Calculations with PBEsol, run in VASP, supply the minimum direct gap, static permittivity and refractive index of the 12 crystals of space group Pmn2_1 in the table.

| crystal | minimum direct gap (eV) | static relative permittivity | long-wavelength refractive index |
|---|---|---|---|
| TaSbO4 | 2.119 | 76.0 | 2.5 |
| AgBiF4 | 2.120 | 28.8 | 1.9 |
| RuSO | 1.354 | 18.8 | 3.6 |
| ScHO2 | 4.469 | 16.0 | 2.1 |
| GaAlP2 | 1.429 | 11.6 | 3.1 |
| AlBN2 | 4.439 | 9.6 | 2.2 |
| Zn2SeS | 1.519 | 9.5 | 2.6 |
| CdSO4 | 3.502 | 8.8 | 1.8 |
| CdSeO4 | 2.198 | 8.7 | 1.9 |
| Mg2TeSe | 1.888 | 7.9 | 2.3 |
| Li3TaO4 | 5.473 | 6.4 | 1.8 |
| Li3AsO4 | 4.368 | 5.7 | 1.7 |

At the top of the range in minimum direct gap stands Li3TaO4 with 5.473 eV. At the bottom stands RuSO with 1.354 eV. As a rule, the crystals with the higher refractive index show the smaller minimum direct gap. One exception involves ScHO2 and CdSO4. Although ScHO2 has the higher refractive index, with 2.1 against 1.8, its minimum direct gap of 4.469 eV is larger than that of CdSO4, 3.502 eV. We also find the reverse behaviour for AlBN2 and AgBiF4: the refractive index of AlBN2 (2.2) is higher than that of AgBiF4 (1.9), but the minimum direct gap of AlBN2 (4.439 eV) is larger than that of AgBiF4 (2.120 eV). The 3 crystals that contain selenium have a mean minimum direct gap of 1.868 eV, the others one of 3.253 eV.